What follows are the calculated change in volume per atom and distance to the site's neighbours of 9 point defects in crystals that contain oxygen. The method was SevenNet-0, and the program was SevenNet.

```
crystal    crystal structure                      defect  change in volume (%)  mean distance to neighbours (Å)
Ba2SiO4                 Pnma   N-doped, cell of 28 atoms                 0.787                           1.7417
Sr4TaAlO8               C2/m                     6.25% N                 0.691                           1.9338
ScFeBi2O6                 R3  Ti-doped, cell of 40 atoms                −0.041                           2.0149
Zr3Hf2O10             I4/mmm                        5% N                 0.683                           2.1917
SrAs2O6                P-31m  Ge-doped, cell of 27 atoms                −0.228                           1.9187
BaZrO3                I4/mcm  Cl-doped, cell of 30 atoms                 3.601                           2.5415
ZrHf3O8                 Pmm2  Sc-doped, cell of 24 atoms                −0.419                           2.1048
AlHO2                   Pnma                      25% Mg                 6.869                           2.0770
K2ZrWO6               P4/mmm                     8.33% N                 0.057                           1.9782
```

AlHO2 with 25% Mg has the largest change in volume per atom in the table. The smallest belongs to Sc-doped ZrHf3O8. Sorting the crystals by change in volume per atom does not sort them by distance to the site's neighbours in any recognisable way.